The following table holds 11 crystals of three elements. For each of them the elastic constant C11, maximum zone-centre phonon frequency without LO shift, density and elastic constant C12 were calculated with PET-OMat-S, and the program used was UPET.

\begin{tabular}{lrrrr}
\hline
crystal & C11 (GPa) & max. phonon at Γ, no LO shift (cm⁻¹) & density (g/cm³) & C12 (GPa) \\
\hline
Mn4In5Ni (P4/mmm) & 112.6 & 199 & 8.3 & 37.1 \\
Co4NiSi10 (I4/mmm) & 259.7 & 380 & 5.0 & 105.3 \\
SiSn2O4 (spinel) & 168.1 & 764 & 5.5 & 97.2 \\
Mn3Fe8Co (R32) & 356.2 & 301 & 9.0 & 101.4 \\
HfMoSi (half-Heusler) & 125.8 & 213 & 8.6 & 107.7 \\
Zn4GaNi5 (P4/m) & 214.3 & 245 & 8.6 & 87.3 \\
Al2Co5Cu (P3m1) & 247.6 & 367 & 7.3 & 107.1 \\
Al2GaCu2 (P3m1) & 142.2 & 316 & 5.5 & 81.1 \\
CoCuPt (half-Heusler) & 147.6 & 255 & 11.7 & 142.0 \\
TaAl6W (P4/mmm) & 124.6 & 340 & 7.0 & 131.0 \\
PbTiO3 (cubic perovskite) & 277.3 & 462 & 8.0 & 116.2 \\
\hline
\end{tabular}

Of all the crystals in the table, CoCuPt has the highest density, 11.7 g/cm³, and Co4NiSi10 the lowest, 5.0 g/cm³. As a rule of thumb, a higher maximum zone-centre phonon frequency without LO shift goes with a lower density in this table, with some exceptions. PbTiO3 and Al2GaCu2 go against this. Although PbTiO3 has the higher maximum zone-centre phonon frequency without LO shift of the two (462 cm⁻¹ and 316 cm⁻¹), its density of 8.0 g/cm³ is higher than the 5.5 g/cm³ of Al2GaCu2. The 3 crystals that contain silicon have a mean density of 6.4 g/cm³, the others one of 8.2 g/cm³.